## Calculated density of states near the Fermi level and volume per atom of crystals that contain carbon

This page gives calculated density of states near the Fermi level and volume per atom for 6 crystals that contain carbon. The calculations were done in VASP at the PBE level.

```
crystal             DOS within 0.2 eV of the Fermi level (states/eV per atom)  volume per atom (Å³)
NbVCO (R3m)                                                              0.45                 10.57
Hf2SiC (Pmm2)                                                            0.39                 16.30
ZrTi2VC4 (Pmmm)                                                          0.32                 10.61
Cd3Sn3B2C2 (P-6m2)                                                       0.25                 18.36
Si4GeC3 (Amm2)                                                           0.10                 12.78
Si3Ge4C (P3m1)                                                           0.07                 19.40
```

There is a rough trend that the density of states near the Fermi level is lower where the volume per atom is larger. The trend breaks for Hf2SiC and ZrTi2VC4. Hf2SiC has a volume per atom of 16.30 Å³ and ZrTi2VC4 one of 10.61 Å³, yet the density of states near the Fermi level is 0.39 states/eV per atom for Hf2SiC and 0.32 states/eV per atom for ZrTi2VC4, so higher for Hf2SiC. Averaged over the 3 crystals that contain silicon, the density of states near the Fermi level is 0.19 states/eV per atom. For the rest it is 0.34 states/eV per atom.